**Defect formation energy, outward shift of the neighbours and maximum shift of a host atom for a set of point defects in crystals that contain zirconium**

We calculated the defect formation energy, outward shift of the neighbours and maximum shift of a host atom of 9 point defects in crystals that contain zirconium with PET-OMat-S+D3(BJ), using UPET 0.3.1. The results are given in the table.

| crystal | crystal structure | defect | defect formation energy (eV) | mean outward shift of neighbours (Å) | max. shift of a host atom (Å) |
|---|---|---|---|---|---|
| ZrHfSe3S | P3m1 | Se-on-S antisite, +0.75% biaxial strain in the (0001) plane, cell of 24 atoms | 0.49 | 0.035 | 0.037 |
| ZrHf3Se8 | P-3m1 | Hf vacancy (site 2 of 2), cell of 35 atoms | 7.14 | -0.114 | 0.121 |
| ZrHfS4 | P-3m1 | S vacancy (site 3 of 4), cell of 35 atoms | 3.31 | 0.285 | 0.302 |
| ZrS2 | CdI2 type | S vacancy, −4.5% biaxial strain in the (0001) plane, cell of 26 atoms | 2.92 | 0.216 | 0.232 |
| ZrCdSb2 | P3m1 | Zr vacancy, cell of 35 atoms | 1.70 | -0.088 | 0.223 |
| BaZrO3 | cubic perovskite | Zr-on-Ba antisite, cell of 40 atoms | 3.39 | -0.042 | 0.460 |
| ZrHfSe4 | P-3m1 | Hf-on-Zr antisite, +1.5% biaxial strain in the (0001) plane, cell of 24 atoms | 0.03 | -0.018 | 0.018 |
| ZrPtSi | Pnma | Si-on-Pt antisite, cell of 24 atoms | 1.84 | -0.013 | 0.160 |
| ZrCoBi | half-Heusler | Bi-on-Zr antisite, cell of 48 atoms | 2.71 | 0.079 | 0.079 |

The S vacancy in ZrHfS4 has the largest outward shift of the neighbours, at 0.285 Å, and the Hf vacancy in ZrHf3Se8 the smallest, at -0.114 Å. No clear relation between the maximum shift of a host atom and the outward shift of the neighbours is apparent in these data. The 3 crystals that contain sulfur have a mean outward shift of the neighbours of 0.179 Å. The others have a mean of -0.033 Å. Defect energies are given for neutral defects, with atoms exchanged with the pure elements.